We consider 12 films with (11-20) faces that contain tellurium. Their mean nearest-neighbour distance and surface energy were calculated at the PET-OMat-S level with UPET and are listed in the table.

| crystal | crystal structure | film | mean nearest-neighbour distance (Å) | surface energy (J/m²) |
|---|---|---|---|---|
| CdTe(11-20) | wurtzite | 13.8 Å | 2.83 | 0.2 |
| Zn2TeSe(11-20) | P3m1 | 6.3 Å | 2.48 | 0.2 |
| Zn4TeS3(11-20) | P3m1 | 9.8 Å | 2.36 | 0.2 |
| MnZnTe2(11-20) | R3m | 4.3 Å | 2.62 | 0.2 |
| MgZn4Te5(11-20) | R3m | 6.5 Å | 2.64 | 0.3 |
| MnCdTe2(11-20) | P-3m1 | 6.4 Å | 2.76 | 0.3 |
| Mg3TeSeS(11-20) | P3m1 | 8.5 Å | 2.52 | 0.3 |
| Ge4SnTe4S(11-20) | R3m | 6.3 Å | 2.66 | 0.3 |
| CrAgTe2(11-20) | P-3m1 | 8.3 Å | 2.70 | 0.4 |
| MnFeTe2(11-20) | P-3m1 | 6.2 Å | 2.58 | 0.5 |
| Al2TeC(11-20) | R3m | 5.4 Å | 2.11 | 0.6 |
| Sc2Ni2SnTe(11-20) | R3m | 8.6 Å | 2.56 | 1.2 |

Of all entries, CdTe(11-20) shows the largest mean nearest-neighbour distance and Al2TeC(11-20) the smallest, at 2.83 Å and 2.11 Å respectively. Sorting the crystals by surface energy does not bring any clear order into their mean nearest-neighbour distances.